Calculated minimum direct gaps of crystals of space group I-4m2 that contain oxygen

I calculated the minimum direct gaps for 7 crystals of space group I-4m2 that contain oxygen with G0W0@PBE, using VASP 6.6.1, and list the results below. The crystal structures were relaxed beforehand with LDA. The mean atomic mass is not a calculated result but follows directly from the formula.

```
crystal  minimum direct gap (eV)  mean atomic mass (u)
YTaO4                      4.666                 55.64
HfTiO4                     4.350                 48.39
HfSiO4                     6.239                 45.10
HfGeO4                     5.604                 52.52
ZrGeO4                     5.517                 37.98
ZrHfO4                     6.211                 55.62
ScTaO4                     4.545                 48.32
```

The minimum direct gap ranges from 4.350 eV for HfTiO4 to 6.239 eV for HfSiO4. Sorting by mean atomic mass does not bring the minimum direct gap into any clear order. Taking only the 4 crystals that contain hafnium, the mean minimum direct gap is 5.601 eV, compared with 4.909 eV for all other entries.